Exercise: distance to the site's neighbours, substitution energy and change in volume per atom for a set of tantalum-doped crystals that contain sulfur

For this exercise, the distance to the site's neighbours, substitution energy and change in volume per atom of 6 tantalum-doped crystals that contain sulfur were calculated with PBEsol, using the unnamed code, and collected in the table below.

```
crystal    crystal structure                      defect  mean distance to neighbours (Å)  substitution energy (eV)  change in volume (%)
NbCu3S4                P-43m  Ta-doped, cell of 32 atoms                             2.30                       0.0                 0.181
Cu2ZnSnS4                I-4  Ta-doped, cell of 40 atoms                             2.31                       1.4                 1.848
ZnS                 wurtzite  Ta-doped, cell of 36 atoms                             2.40                       3.5                 1.397
TiS2                   Fd-3m  Ta-doped, cell of 48 atoms                             2.43                       0.5                 0.033
ZrHfTi2S8                 Pm  Ta-doped, cell of 24 atoms                             2.51                       1.0                 0.079
Nb3S4                 P6_3/m  Ta-doped, cell of 28 atoms                             2.60                       0.3                -0.036
```

The largest distance to the site's neighbours in the table belonged to Ta-doped Nb3S4, at 2.60 Å, while Ta-doped NbCu3S4 had the smallest distance to the site's neighbours, at 2.30 Å. As a rule, though not without exceptions, the crystals with the larger change in volume per atom were those with the smaller distance to the site's neighbours. Comparing Ta-doped Cu2ZnSnS4 with Ta-doped NbCu3S4 gave a counterexample. The change in volume per atom of Ta-doped Cu2ZnSnS4, 1.848 %, was larger than that of Ta-doped NbCu3S4, 0.181 %, whereas its distance to the site's neighbours, 2.31 Å, was larger than the 2.30 Å found for Ta-doped NbCu3S4. The defect energies were computed for neutral defects, with atoms exchanged with the pure elements.